Crystals of two elements: calculated longitudinal speed of sound, Poisson's ratio, entropy at 298 K and maximum zone-centre phonon frequency without LO shift

The following data cover 10 crystals of two elements. For each crystal they give the longitudinal speed of sound, Poisson's ratio, entropy at 298 K and maximum zone-centre phonon frequency without LO shift, calculated with PET-OMAD-S in UPET 0.3.1.

```
crystal   structure  longitudinal speed of sound (km/s)  Poisson's ratio  entropy at 298 K (J/(K·mol of atoms))  max. phonon at Γ, no LO shift (cm⁻¹)
NaPb3    Cu3Au type                               2.345            0.324                                  55.05                                 139.5
GaAs      NiAs type                               3.797            0.428                                  43.18                                 174.6
ScAg4          I4/m                               4.219            0.331                                  38.00                                 219.6
TiGa3        I4/mmm                               5.279            0.233                                  33.05                                 266.2
ZrRh3    Cu3Au type                               5.600            0.290                                  32.59                                 217.1
Ga2Ru          Fddd                               5.369            0.283                                  31.28                                 280.4
TcSi          P2_13                               6.786            0.307                                  23.97                                 443.8
NiH       rock salt                               6.884            0.309                                  14.77                                 792.9
LuH2       fluorite                               5.008            0.153                                  13.35                                1192.2
RuB2           Fddd                               8.284            0.246                                  13.01                                 699.0
```

Of the crystals listed, NaPb3 has the highest entropy at 298 K, at 55.05 J/(K·mol of atoms). The lowest entropy at 298 K belongs to RuB2, at 13.01 J/(K·mol of atoms). Where the entropy at 298 K is higher, the maximum zone-centre phonon frequency without LO shift is usually lower. A counterexample is found in ScAg4 and ZrRh3. With 38.00 J/(K·mol of atoms) against 32.59 J/(K·mol of atoms), ScAg4 has the higher entropy at 298 K. With 219.6 cm⁻¹ against 217.1 cm⁻¹, its maximum zone-centre phonon frequency without LO shift is still higher than that of ZrRh3.